Here you find calculated isotopically pure lattice thermal conductivity at 300 K, elastic constant C12 and lattice parameter a for 8 crystals with the zinc-blende structure. The method is PET-OMat-S, and the program is UPET.

| crystal | lattice thermal conductivity at 300 K, single isotopes (W/(m K)) | C12 (GPa) | a (Å) |
|---|---|---|---|
| BP | 456.7 | 68 | 4.55 |
| AlP | 91.4 | 60 | 5.51 |
| InAs | 22.4 | 37 | 6.19 |
| CdS | 18.4 | 46 | 5.94 |
| ZnSe | 16.8 | 44 | 5.74 |
| InSb | 10.9 | 31 | 6.63 |
| InBi | 5.2 | 26 | 6.86 |
| HgTe | 1.7 | 29 | 6.67 |

Crystals with a larger lattice parameter a tend to have a lower elastic constant C12. Compare CdS (lattice parameter a 5.94 Å, elastic constant C12 46 GPa) with ZnSe (lattice parameter a 5.74 Å, elastic constant C12 44 GPa). CdS has the larger lattice parameter a, yet the higher elastic constant C12.